Using r2SCAN in VASP, the band gap, density and formation energy were calculated for 10 crystals that contain phosphorus, and the results are tabulated below.

```
crystal          structure  band gap (eV)  density (g/cm³)  formation energy (eV/atom)
TaNbP2                  Pm            0.0             7.77                     -0.4961
ScPdP         half-Heusler            0.7             5.67                     -1.1320
InB5Sb4P2             P3m1            0.0             5.45                      0.2154
Sr2ZrHfP4             Imma            0.0             5.21                     -1.2479
Li2AgP            P6_3/mmc            0.0             4.10                     -0.5667
Al2Ga3In2BP8            Pm            1.0             3.83                     -0.4086
BaMg2AsP              P3m1            1.4             3.73                     -1.1395
Ca2SiSnP4              I-4            1.7             3.02                     -0.6863
GeP2H5CI3             Amm2            1.1             2.89                      0.0531
Al5InP6               C222            1.9             2.84                     -0.6791
```

InB5Sb4P2 has the highest formation energy (0.2154 eV/atom), while Sr2ZrHfP4 has the lowest formation energy (-1.2479 eV/atom). The data show no evident relation between the band gap and the formation energy.